**Crystals that contain gallium and their calculated mean nearest-neighbour distance, formation energy and band gap**

The entries in the table are the mean nearest-neighbour distance, formation energy and band gap of 9 crystals that contain gallium, computed with r2SCAN in VASP 6.6.1.

| crystal | mean nearest-neighbour distance (Å) | formation energy (eV/atom) | band gap (eV) |
|---|---|---|---|
| Al5GaN6 (P-6m2) | 1.903 | −1.3741 | 3.2 |
| AlGa4AsP4 (Cm) | 2.368 | −0.5461 | 1.8 |
| Ti3Al2Ga (C2/m) | 2.797 | −0.4813 | 0.0 |
| Ga3As2P (Cm) | 2.398 | −0.4727 | 1.3 |
| AlGa3SbAs3 (Cm) | 2.475 | −0.4094 | 0.8 |
| Ga7Sb2As5 (R3m) | 2.484 | −0.3605 | 0.0 |
| GaInTeS (Fmmm) | 2.791 | −0.3245 | 0.2 |
| GaInTe3 (P6_3/mmc) | 2.835 | −0.1767 | 0.0 |
| Ga5Sb4N (Imm2) | 2.385 | −0.1008 | 0.0 |

Ti3Al2Ga and Ga3As2P have nearly the same formation energy (−0.4813 eV/atom and −0.4727 eV/atom), but clearly different values of band gap, 0.0 eV and 1.3 eV. On the whole, the band gap is smaller where the formation energy is higher. The trend does not hold for GaInTeS and Ti3Al2Ga. With −0.3245 eV/atom, GaInTeS has the higher formation energy (against −0.4813 eV/atom for Ti3Al2Ga), but its band gap is larger: 0.2 eV against 0.0 eV.